Crystals of space group P4mm: degree of spin polarisation near the Fermi level and maximum atomic spin moment

For 10 crystals of space group P4mm, we calculated the degree of spin polarisation near the Fermi level and maximum atomic spin moment with r2SCAN, using VASP. The results are collected in the table that follows. These calculations start from structures that had already been relaxed, using PBEsol rather than the method applied here. One column is different in kind: the mean atomic mass is simply worked out from the formula of each crystal.

| crystal | mean atomic mass (u) | degree of spin polarisation (%) | max. spin moment of an atom (μB) |
|---|---|---|---|
| Al2CoCu | 44.1 | 16.01 | 1.03 |
| Zn2Fe3Co3C2 | 49.9 | 44.95 | 2.24 |
| Al3CoNiRh | 50.2 | 23.27 | 0.78 |
| ZnCrFeNi | 58.0 | 39.57 | 3.30 |
| Al3CoPtRu | 72.7 | 4.72 | 0.64 |
| Co3NiPtRu5 | 93.6 | 8.30 | 1.46 |
| Co3Cu3Pt2 | 94.7 | 61.03 | 2.05 |
| Ti2Ta2NiRu5 | 102.2 | 36.19 | 0.69 |
| Fe3NiPtIr | 102.3 | 72.18 | 3.31 |
| HfTiAg3 | 110.0 | 0.72 | 0.62 |

No crystal here exceeds Fe3NiPtIr in degree of spin polarisation near the Fermi level, which reaches 72.18 %, and none falls below HfTiAg3, at 0.72 %. As a rule of thumb, the maximum atomic spin moment follows the degree of spin polarisation near the Fermi level here. A crystal whose degree of spin polarisation near the Fermi level is higher mostly has a maximum atomic spin moment that is larger. Compare Ti2Ta2NiRu5 and Co3NiPtRu5: the degree of spin polarisation near the Fermi level is higher for Ti2Ta2NiRu5 (36.19 %, against 8.30 %), while the maximum atomic spin moment is smaller (0.69 μB, against 1.46 μB).